## Films that contain nitrogen compared by work function, mean nearest-neighbour distance, surface energy and density of states near the Fermi level

The table below gives the work function, mean nearest-neighbour distance, surface energy and density of states near the Fermi level of 9 films that contain nitrogen, calculated with PBE in CP2K 2026.2.

```json
[
  {"crystal": "TaWN2(010)", "crystal structure": "Pmc2_1", "film": "11.7 Å", "work function (eV)": 4.41, "mean nearest-neighbour distance (Å)": 2.158, "surface energy (J/m²)": 2.50, "DOS within 0.2 eV of the Fermi level (states/eV per atom)": 0.36},
  {"crystal": "HfN(10-10)", "crystal structure": "NiAs type", "film": "10.9 Å", "work function (eV)": 3.72, "mean nearest-neighbour distance (Å)": 2.221, "surface energy (J/m²)": 2.12, "DOS within 0.2 eV of the Fermi level (states/eV per atom)": 0.39},
  {"crystal": "Ti2NbCN2(001)", "crystal structure": "Immm", "film": "13.7 Å", "work function (eV)": 3.08, "mean nearest-neighbour distance (Å)": 2.110, "surface energy (J/m²)": 2.39, "DOS within 0.2 eV of the Fermi level (states/eV per atom)": 0.43},
  {"crystal": "YSc2N3(10-10)", "crystal structure": "P-3m1", "film": "5.6 Å", "work function (eV)": 3.71, "mean nearest-neighbour distance (Å)": 2.033, "surface energy (J/m²)": 2.88, "DOS within 0.2 eV of the Fermi level (states/eV per atom)": 0.45},
  {"crystal": "TiN(110)", "crystal structure": "rock salt", "film": "7.5 Å", "work function (eV)": 3.10, "mean nearest-neighbour distance (Å)": 2.031, "surface energy (J/m²)": 2.71, "DOS within 0.2 eV of the Fermi level (states/eV per atom)": 0.52},
  {"crystal": "HfTi2N3(001)", "crystal structure": "Immm", "film": "4.6 Å", "work function (eV)": 3.42, "mean nearest-neighbour distance (Å)": 2.119, "surface energy (J/m²)": 2.79, "DOS within 0.2 eV of the Fermi level (states/eV per atom)": 0.52},
  {"crystal": "Nb2N(11-20)", "crystal structure": "P-31m", "film": "10.5 Å", "work function (eV)": 3.48, "mean nearest-neighbour distance (Å)": 2.129, "surface energy (J/m²)": 2.93, "DOS within 0.2 eV of the Fermi level (states/eV per atom)": 0.64},
  {"crystal": "VN(110)", "crystal structure": "zinc blende", "film": "13.8 Å", "work function (eV)": 4.63, "mean nearest-neighbour distance (Å)": 1.881, "surface energy (J/m²)": 1.41, "DOS within 0.2 eV of the Fermi level (states/eV per atom)": 0.87},
  {"crystal": "WMoN(110)", "crystal structure": "I4_1md", "film": "4.5 Å", "work function (eV)": 4.23, "mean nearest-neighbour distance (Å)": 1.973, "surface energy (J/m²)": 2.76, "DOS within 0.2 eV of the Fermi level (states/eV per atom)": 0.99}
]
```

Of all the crystals listed, HfN(10-10) has the largest mean nearest-neighbour distance (2.221 Å) and VN(110) the smallest (1.881 Å). A larger mean nearest-neighbour distance usually goes with a lower density of states near the Fermi level in this table. This is a tendency, and it has exceptions. The tendency does not hold everywhere. Take Nb2N(11-20) and YSc2N3(10-10): Nb2N(11-20) has the larger mean nearest-neighbour distance, 2.129 Å against 2.033 Å, but its density of states near the Fermi level of 0.64 states/eV per atom is higher than the 0.45 states/eV per atom of YSc2N3(10-10).